# Calculated formation energy, density and volume per atom of crystals that contain nitrogen

The table lists the formation energy, density and volume per atom of 17 crystals that contain nitrogen, calculated with PBEsol in Quantum ESPRESSO 7.5. The mean atomic mass is fixed by the formula and is not an output of the calculations.

| crystal | structure | formation energy (eV/atom) | mean atomic mass (u) | density (g/cm³) | volume per atom (Å³) |
|---|---|---|---|---|---|
| Al5InP2N4 | P3m1 | −0.795 | 31 | 3.680 | 13.8 |
| ScAl2GaN4 | P3m1 | −1.282 | 28 | 4.021 | 11.6 |
| InB5N6 | Cm | −0.815 | 21 | 4.478 | 7.8 |
| Al2GaAsN2 | P3m1 | −0.654 | 38 | 4.559 | 13.8 |
| Ti3NbAl2N2 | P3m1 | −1.202 | 40 | 5.039 | 13.1 |
| Ti4AlCoN2 | P-6m2 | −1.170 | 38 | 5.256 | 12.1 |
| GaBN2 | P3m1 | −0.580 | 27 | 5.261 | 8.6 |
| Ti5CN4 | R-3m | −1.765 | 31 | 5.423 | 9.4 |
| In2PN | R3m | 0.065 | 69 | 5.650 | 20.2 |
| GaSb3N4 | P3m1 | 0.392 | 61 | 5.652 | 18.0 |
| AlIn2AsN2 | Imm2 | −0.278 | 60 | 5.825 | 17.1 |
| HfTi5C2N2 | C2 | −1.184 | 47 | 6.635 | 11.8 |
| NbCr2N3 | Immm | −0.795 | 40 | 7.175 | 9.2 |
| Mo2AlN | P6_3/mmc | −0.325 | 58 | 7.692 | 12.6 |
| Nb3CN2 | P6_322 | −1.105 | 53 | 8.342 | 10.6 |
| HfMoN2 | P3m1 | −1.040 | 76 | 11.734 | 10.7 |
| Hf5CN4 | R-3m | −1.788 | 96 | 13.800 | 11.6 |

The mean atomic mass and the density tend to rise together. Compare In2PN with NbCr2N3: the mean atomic mass is 69 u and 40 u respectively, so In2PN has the higher mean atomic mass, yet its density is lower (5.650 g/cm³ against 7.175 g/cm³). The heavier atoms of In2PN would by themselves raise its density, but each occupies 20.2 Å³ against 9.2 Å³ in NbCr2N3, and this makes In2PN the less dense crystal. The mean density is 10.723 g/cm³ over the 3 crystals that contain hafnium and 5.575 g/cm³ over the remainder. Calculations of this kind do not show whether all of these crystals can be made, and some exist only on paper.